### Summary of mean nearest-neighbour distance, band gap and maximum zone-centre phonon frequency without LO shift in crystals that contain oxygen

Below are mean nearest-neighbour distance, band gap and maximum zone-centre phonon frequency without LO shift of 6 crystals that contain oxygen, all computed with r2SCAN using VASP 6.6.1. Such calculations do not establish that each crystal can be made, and some of them exist only on paper.

```
crystal    structure  mean nearest-neighbour distance (Å)  band gap (eV)  max. phonon at Γ, no LO shift (cm⁻¹)
PbO2          rutile                               2.1697            0.0                                638.04
TeO2          rutile                               2.1550            0.0                                533.93
MgScNO        P4/mmm                               2.1851            1.3                                558.01
CsO             Immm                               2.2320            2.1                                824.75
Ba2CdWO6       Fm-3m                               2.1683            3.5                                845.87
Ba2TaAlO6      Fm-3m                               2.1473            4.1                                786.05
```

Where the maximum zone-centre phonon frequency without LO shift is higher, the band gap is usually larger too. This does not hold for PbO2 and MgScNO. Although PbO2 has the higher maximum zone-centre phonon frequency without LO shift (638.04 cm⁻¹ against 558.01 cm⁻¹), its band gap of 0.0 eV is smaller than the 1.3 eV of MgScNO.